**Calculated maximum zone-centre phonon frequency without LO shift and mean nearest-neighbour distance for crystals of two elements**

The following values of maximum zone-centre phonon frequency without LO shift and mean nearest-neighbour distance were obtained by calculation for 15 crystals of two elements. All calculations used PBEsol+D3 as implemented in SIESTA.

```
crystal    structure  max. phonon at Γ, no LO shift (cm⁻¹)  mean nearest-neighbour distance (Å)
MgO2            Pa-3                                896.78                               1.6883
BP       zinc blende                                834.63                               1.9651
SiC      zinc blende                                812.18                               1.8913
AlN         wurtzite                                728.53                               1.8884
Si5C3          P-43m                                672.19                               1.9898
GaS         P6_3/mmc                                371.50                               2.3388
SnS2       CdI2 type                                338.89                               2.5862
ZnO        rock salt                                307.97                               2.1102
InP      zinc blende                                305.05                               2.5468
GaSb        wurtzite                                227.02                               2.6444
CaSe2         I4/mmm                                225.91                               2.6734
CdTe     zinc blende                                157.55                               2.7971
AgI         wurtzite                                139.99                               2.7537
AgCl       rock salt                                137.90                               2.7035
CsF        rock salt                                121.77                               2.9565
```

Among these crystals the mean nearest-neighbour distance is largest for CsF (2.9565 Å) and smallest for MgO2 (1.6883 Å). A higher maximum zone-centre phonon frequency without LO shift mostly goes together with a smaller mean nearest-neighbour distance in this table. An exception is found in BP and AlN: the maximum zone-centre phonon frequency without LO shift of BP is higher (834.63 cm⁻¹ against 728.53 cm⁻¹), but its mean nearest-neighbour distance of 1.9651 Å is larger than the 1.8884 Å of AlN.